All 11 crystals of space group P4/nmm that contain arsenic in the table were run with PBEsol in VASP 6.6.1, and the columns give linear thermal expansion coefficient at 300 K, band gap and transverse speed of sound.

\begin{tabular}{lrrr}
\hline
crystal & linear thermal expansion at 300 K (×10⁻⁶/K) & band gap (eV) & transverse speed of sound (km/s) \\
\hline
TaSiAs & 7.04 & 0.000 & 3.3 \\
MoSiAs & 10.00 & 0.000 & 3.5 \\
YCuAs2 & 13.71 & 0.000 & 2.9 \\
ScCuAs2 & 14.02 & 0.000 & 2.9 \\
NaFeAs & 15.46 & 0.000 & 2.6 \\
BaZnAsF & 16.36 & 0.212 & 1.9 \\
SrZnAsF & 16.63 & 0.675 & 2.5 \\
LiBeAs & 18.94 & 0.926 & 3.2 \\
NaZnAs & 22.19 & 0.428 & 2.3 \\
KCdAs & 22.43 & 0.173 & 1.9 \\
NaMgAs & 23.25 & 1.008 & 2.7 \\
\hline
\end{tabular}

Mostly, the crystals with a larger band gap also show a larger linear thermal expansion coefficient at 300 K. Against the tendency, SrZnAsF and KCdAs stand the other way round in linear thermal expansion coefficient at 300 K: SrZnAsF has the larger band gap (0.675 eV vs. 0.173 eV), but a linear thermal expansion coefficient at 300 K of 16.63 ×10⁻⁶/K, which is smaller than 22.43 ×10⁻⁶/K.